# Point defects in crystals that contain selenium: outward shift of the neighbours, maximum gap near the Fermi level and maximum atomic spin moment

Each row of the table belongs to one of 9 point defects in crystals that contain selenium and shows its outward shift of the neighbours, maximum gap near the Fermi level and maximum atomic spin moment, as VASP calculates them with r2SCAN.

| crystal | crystal structure | defect | mean outward shift of neighbours (Å) | max. gap near the Fermi level (eV) | max. spin moment of an atom (μB) |
|---|---|---|---|---|---|
| Fe2Se3O9 | P6_3/m | Fe vacancy, cell of 27 atoms | 0.13 | 0.4 | 4.0 |
| NaPSe2 | C2/m | P-on-Se antisite (4-fold site), cell of 32 atoms | -0.13 | 0.5 | 0.2 |
| VCu3Se4 | P-43m | V vacancy, cell of 31 atoms | -0.04 | 0.6 | 0.1 |
| In2Se3 | P6_1 | Se-on-In antisite (4-fold site), cell of 30 atoms | 0.03 | 0.6 | 0.3 |
| InCuGeSe4 | I-4 | In vacancy, cell of 34 atoms | -0.18 | 1.0 | 0.2 |
| GaSe | – | Se-on-Ga antisite, sheet, cell of 36 atoms | 0.23 | 1.0 | 0.3 |
| Ga2BiSe4 | P4/nnc | Bi vacancy, cell of 27 atoms | -0.39 | 1.4 | 0.1 |
| NaGaSe2 | I4/mcm | Ga vacancy, cell of 31 atoms | 0.00 | 1.6 | 0.4 |
| Na3CaYSe4 | P-43m | Y vacancy, cell of 35 atoms | 0.58 | 3.1 | 0.3 |

As a rule, the maximum atomic spin moment is larger where the outward shift of the neighbours is larger. The tendency does not hold for the V vacancy in VCu3Se4 and the In vacancy in InCuGeSe4. Although the V vacancy in VCu3Se4 has a larger outward shift of the neighbours (-0.04 Å against -0.18 Å), its maximum atomic spin moment is smaller than that of the In vacancy in InCuGeSe4 (0.1 μB against 0.2 μB). The smallest outward shift of the neighbours belongs to the Bi vacancy in Ga2BiSe4 (-0.39 Å), the largest outward shift of the neighbours to the Y vacancy in Na3CaYSe4 (0.58 Å).